### The work function and mean nearest-neighbour distance of films with (100) faces

For 11 films with (100) faces I calculated the work function and mean nearest-neighbour distance with PBEsol, using VASP, and the following table sets out the results.

```
crystal,crystal structure,film,work function (eV),mean nearest-neighbour distance (Å)
InSb(100),I-4m2,14.5 Å,4.33,2.984
Fe4Co(100),C2/m,11.4 Å,4.25,2.376
TiPt(100),Pmma,11.4 Å,4.13,2.647
Al5Cd2(100),I4/mmm,7.4 Å,4.04,2.807
FeCo4(100),C2/m,7.1 Å,4.70,2.384
In(100),I4/mmm,10.1 Å,3.87,3.200
Al4InSb4P(100),I-4,4.8 Å,4.81,2.636
BaSi(100),Cmcm,7.4 Å,3.09,2.872
NdRh2Si2(100),I4/mmm,4.0 Å,4.18,2.450
YNi2B2C(100),I4/mmm,3.5 Å,4.39,1.797
NiSi(100),Pnma,7.7 Å,4.90,2.262
```

I find the largest work function for NiSi(100), at 4.90 eV, and the smallest for BaSi(100), at 3.09 eV. As a rough rule, the larger the mean nearest-neighbour distance, the smaller the work function, with some exceptions. Compare InSb(100) and TiPt(100). The mean nearest-neighbour distance is 2.984 Å for InSb(100) and 2.647 Å for TiPt(100), the work function 4.33 eV and 4.13 eV. Here the crystal with the larger mean nearest-neighbour distance has the larger work function, contrary to the trend.